# Table of band gaps for crystals that contain rubidium

Using GPAW with PBE, band gaps were calculated for 16 crystals that contain rubidium. The table gives the results. Before these calculations, all structures had been relaxed using PBEsol. The mean atomic mass is not a calculated result. It follows directly from the formula.

| crystal | structure | band gap (eV) | mean atomic mass (u) |
|---|---|---|---|
| RbAuTe2 | P6_3/mmc | 0.0 | 134.4 |
| RbMnTe2 | I-4m2 | 0.0 | 98.9 |
| Rb4HfSe4 | P-43m | 2.6 | 92.9 |
| Rb2TeSe4 | C2/m | 0.8 | 87.8 |
| Rb2Se3 | Cmc2_1 | 0.7 | 81.6 |
| Rb2SnPbCl6 | P4/m | 1.5 | 71.0 |
| Rb4NiPtH4 | P4/mmm | 0.2 | 60.0 |
| RbLaCuO3 | Imm2 | 0.0 | 56.0 |
| Rb2S3 | Cmc2_1 | 1.4 | 53.4 |
| CsRbSnF6 | P3m1 | 5.6 | 50.1 |
| Rb2TiCl6 | Fm-3m | 2.1 | 47.9 |
| RbKCu2O4 | Amm2 | 0.9 | 39.5 |
| RbLiF2 | C2/c | 6.5 | 32.6 |
| RbKAl2F8 | Cmmm | 7.2 | 27.5 |
| RbHSO4 | P2_1/c | 5.7 | 26.1 |
| RbBe2BO3F2 | R32 | 6.2 | 22.3 |

Crystals with a higher mean atomic mass mostly have a smaller band gap, though not in every case. Rb4HfSe4 and RbLaCuO3 go against this: Rb4HfSe4 has the higher mean atomic mass (92.9 u against 56.0 u), yet its band gap is larger, 2.6 eV against 0.0 eV. Mean band gap: 6.4 eV for the 4 crystals that contain fluorine, 1.3 eV for all others.